# Band gap and mean nearest-neighbour distance of crystals of space group R-3m

This table covers 9 crystals of space group R-3m. For each one it gives the band gap and mean nearest-neighbour distance. We calculated these with PBE+D3(BJ), using CP2K 2026.2.

```
crystal,band gap (eV),mean nearest-neighbour distance (Å)
Bi2Te3,0.237,3.1170
Ca2Hg3Ge,0.000,3.0966
Sn6As3P,0.000,2.8541
NaLaO2,4.029,2.4856
NaTlO2,0.606,2.3732
K2Sn2O3,1.071,2.3366
MgS2,0.874,2.2619
GaAlN2,2.241,2.0567
Al4C3,1.402,1.9530
```

In most cases, a larger mean nearest-neighbour distance goes with a smaller band gap. There may be exceptions. The trend does not hold for NaLaO2 and MgS2. NaLaO2 has a mean nearest-neighbour distance of 2.4856 Å and MgS2 one of 2.2619 Å. Still, the band gap of NaLaO2 is larger: 4.029 eV against 0.874 eV. The mean nearest-neighbour distance is largest for Bi2Te3, at 3.1170 Å. It is smallest for Al4C3, at 1.9530 Å.